This section records the density of states near the Fermi level and distance to the site's neighbours calculated for 17 point defects in crystals that contain carbon. All values came from r2SCAN calculations carried out in the unnamed code.

```
crystal    crystal structure                      defect  DOS within 0.4 eV of the Fermi level (states/eV per atom)  mean distance to neighbours (Å)
Si3Ge2C                   Cm                     16.7% B                                                       0.09                            2.079
TiTa3C3                  R3m                     8.33% P                                                       0.38                            2.345
Cr23C6                 Fm-3m   V-doped, cell of 29 atoms                                                       0.79                            2.558
Si6GeC5                 Pmm2  Ga-doped, cell of 48 atoms                                                       0.05                            2.049
Hf8C5                   R-3m  Ti-doped, cell of 26 atoms                                                       0.38                            2.164
Sc2C               CdI2 type  Hf-doped, cell of 27 atoms                                                       0.75                            2.208
TiNbCN                   R3m                    14.3% Cl                                                       0.40                            2.491
NbC                rock salt  Cr-doped, cell of 32 atoms                                                       0.37                            2.194
TiMo2SiC4               P3m1                      25% Ta                                                       0.45                            2.046
TaNbCN                  Pmm2   O-doped, cell of 32 atoms                                                       0.42                            2.272
ZnSiCS                   R3m   P-doped, cell of 28 atoms                                                       0.18                            2.114
B13C2                   R-3m  Ga-doped, cell of 60 atoms                                                       0.17                            2.073
Ti4HgPbC2              P-6m2  Bi-doped, cell of 32 atoms                                                       0.48                            3.099
TaNb3C3                  R3m  Zr-doped, cell of 28 atoms                                                       0.36                            2.234
GeSn2C                    Cm   B-doped, cell of 36 atoms                                                       0.09                            1.613
Si7C                    C2/m   B-doped, cell of 32 atoms                                                       0.10                            2.082
Nb2AlC              P6_3/mmc                      25% Sn                                                       0.40                            3.065
```

The density of states near the Fermi level and the distance to the site's neighbours generally rose together: a higher density of states near the Fermi level mostly went with a larger distance to the site's neighbours. Compared with Zr-doped TaNb3C3, TiMo2SiC4 with 25% Ta had a higher density of states near the Fermi level, 0.45 states/eV per atom against 0.36 states/eV per atom, and yet a smaller distance to the site's neighbours, 2.046 Å against 2.234 Å, contrary to the tendency. A further exception was Hf-doped Sc2C: its density of states near the Fermi level of 0.75 states/eV per atom was higher than that of Nb2AlC with 25% Sn (0.40 states/eV per atom), yet its distance to the site's neighbours (2.208 Å) was smaller than the 3.065 Å found for Nb2AlC with 25% Sn. The largest distance to the site's neighbours in the table was that of Bi-doped Ti4HgPbC2 (3.099 Å), and the smallest was that of B-doped GeSn2C (1.613 Å). For the 3 crystals in the table that contain germanium, the distance to the site's neighbours averaged 1.914 Å. The remaining crystals averaged 2.353 Å.